Films with (10-10) faces: band gap and ionisation energy

For 12 films with (10-10) faces, the table gives the band gap and ionisation energy as calculated with PBE in VASP 6.6.1. PBEsol supplies the relaxed structures on which these calculations rest.

| crystal | crystal structure | film | band gap (eV) | ionisation energy (eV) |
|---|---|---|---|---|
| BaCl2(10-10) | P-62m | 20.8 Å | 4.635 | 6.8 |
| BN(10-10) | wurtzite | 8.8 Å | 3.766 | 6.3 |
| SiC(10-10) | P6_3mc | 5.3 Å, H-capped | 3.161 | 5.1 |
| ZnSe(10-10) | – | 10 Å, Se at the surface | 1.768 | 5.6 |
| CdS(10-10) | wurtzite | 7.2 Å | 1.668 | 5.9 |
| SnC(10-10) | wurtzite | 15.4 Å, H-capped | 1.516 | 4.4 |
| AgCl(10-10) | wurtzite | 14.5 Å | 1.504 | 6.4 |
| CdSe(10-10) | wurtzite | 11.2 Å | 1.206 | 5.6 |
| BaNaP(10-10) | P-62m | 6.8 Å | 0.535 | 2.6 |
| InAs(10-10) | wurtzite | 14.9 Å | 0.450 | 4.8 |
| Ge(10-10) | P6_3/mmc | 17.3 Å, H-capped | 0.378 | 4.2 |
| Ge3Sn(10-10) | P-3m1 | 10.8 Å, H-capped | 0.299 | 4.3 |

- BaCl2(10-10) has the largest band gap in the table, 4.635 eV, and Ge3Sn(10-10) has the smallest band gap, 0.299 eV.
- Crystals with a higher ionisation energy mostly have a larger band gap as well.
- AgCl(10-10) and SiC(10-10) break the tendency. The ionisation energy is higher for AgCl(10-10) (6.4 eV, against 5.1 eV), while the band gap is smaller for AgCl(10-10) (1.504 eV, against 3.161 eV).
- For BN(10-10) and AgCl(10-10), the ionisation energy is almost equal at 6.3 eV and 6.4 eV, whereas the band gap comes to 3.766 eV and 1.504 eV.